Sulfur vacancies in crystals that contain sulfur: outward shift of the neighbours, maximum shift of a host atom and gap between filled and empty levels

The table lists the outward shift of the neighbours, maximum shift of a host atom and gap between filled and empty levels of 14 sulfur vacancies in crystals that contain sulfur, calculated with PBEsol in GPAW 26.7.0.

| crystal | crystal structure | defect | mean outward shift of neighbours (Å) | max. shift of a host atom (Å) | gap between filled and empty levels (eV) |
|---|---|---|---|---|---|
| PbS | rock salt | S vacancy, cell of 31 atoms | −0.07 | 0.1 | 0.00 |
| MoS2 | – | S vacancy, sheet, cell of 35 atoms | −0.01 | 0.1 | 1.03 |
| BaNa2S2 | P-3m1 | S vacancy, cell of 29 atoms | 0.01 | 0.1 | 0.76 |
| Rb2Li2SeS | P2_1/m | S vacancy, cell of 23 atoms | 0.07 | 0.1 | 0.96 |
| Sn3Se2S | P-3m1 | S vacancy, cell of 23 atoms | −0.08 | 0.1 | 0.00 |
| Ge2TeS | R3m | S vacancy, cell of 27 atoms | −0.10 | 0.1 | 0.00 |
| BiSbTe2S | – | S vacancy (next to 2 Bi and 4 Sb), sheet, cell of 19 atoms | −0.10 | 0.2 | 0.28 |
| Na3TaS4 | P-43m | S vacancy, cell of 31 atoms | 0.28 | 0.3 | 1.50 |
| GaInSeS | – | S vacancy, sheet, cell of 35 atoms | −0.25 | 0.3 | 1.11 |
| NaS | P6_3/mmc | S vacancy, cell of 31 atoms | −0.33 | 0.3 | 1.36 |
| PdSeS | P2_12_12_1 | S vacancy, cell of 23 atoms | −0.12 | 0.5 | 0.00 |
| Zn6SeS5 | P3m1 | S vacancy (site 4 of 5), cell of 35 atoms | −0.31 | 0.6 | 1.43 |
| Zr2HfS6 | P-3m1 | S vacancy (next to 1 Hf, 3 S and 3 Zr), cell of 35 atoms | −0.18 | 0.7 | 0.00 |
| MnCd4S5 | R3m | S vacancy (site 1 of 5), cell of 29 atoms | −0.42 | 0.7 | 0.35 |

- The S vacancy in MnCd4S5 shows the smallest outward shift of the neighbours, −0.42 Å, and the S vacancy in Na3TaS4 the largest, 0.28 Å.
- In most pairs of crystals, the one with the larger maximum shift of a host atom has the smaller outward shift of the neighbours.
- The S vacancy in Na3TaS4 breaks the pattern relative to the S vacancy in Ge2TeS. Its maximum shift of a host atom is larger (0.3 Å against 0.1 Å), and still its outward shift of the neighbours is larger (0.28 Å against −0.10 Å).